We calculated formation energy, volume per atom and density for 14 crystals of space group Pm with PBEsol, using the unnamed plane-wave code. The table gives the results. Mean atomic masses are taken from the formulas, not from the calculations.

| crystal | mean atomic mass (u) | formation energy (eV/atom) | volume per atom (Å³) | density (g/cm³) |
|---|---|---|---|---|
| Sc3B5P8 | 27.3 | -0.449 | 14.31 | 3.2 |
| Sc3B5AsP7 | 30.0 | -0.391 | 14.90 | 3.3 |
| Si7SnC8 | 25.7 | -0.083 | 10.97 | 3.9 |
| AlInAsP | 61.9 | -0.337 | 23.99 | 4.3 |
| AlGa2As2N | 55.0 | -0.298 | 18.02 | 5.1 |
| Ag6MoGeS8 | 67.0 | -0.247 | 21.74 | 5.1 |
| Sc4Te3Se3 | 80.0 | -1.389 | 23.00 | 5.8 |
| Ti3TaSi3Ge | 60.2 | -0.508 | 14.86 | 6.7 |
| Hf2TiNbSi4 | 76.3 | -0.810 | 15.76 | 8.0 |
| Nb3PtSi4 | 73.3 | -0.501 | 15.06 | 8.1 |
| PdRu3Si3Ge | 70.8 | -0.563 | 13.83 | 8.5 |
| TiTa2CN2 | 75.0 | -1.009 | 11.10 | 11.2 |
| PdPt3TeO3 | 108.4 | -0.102 | 15.47 | 11.6 |
| FePt3B4 | 85.5 | -0.061 | 9.90 | 14.4 |

Where the density is higher, the mean atomic mass is mostly higher as well. Against this tendency, PdRu3Si3Ge has a higher density than Sc4Te3Se3 (8.5 g/cm³ against 5.8 g/cm³) and still a lower mean atomic mass (70.8 u against 80.0 u).

Although its atoms are heavier, Sc4Te3Se3 is the less dense of the two because they take up more room, 23.00 Å³ per atom against 13.83 Å³ for PdRu3Si3Ge. The highest density is found for FePt3B4 and the lowest density for Sc3B5P8, at 14.4 g/cm³ and 3.2 g/cm³. Averaged over the 3 crystals that contain platinum, the density is 11.4 g/cm³. For the rest it is 5.9 g/cm³.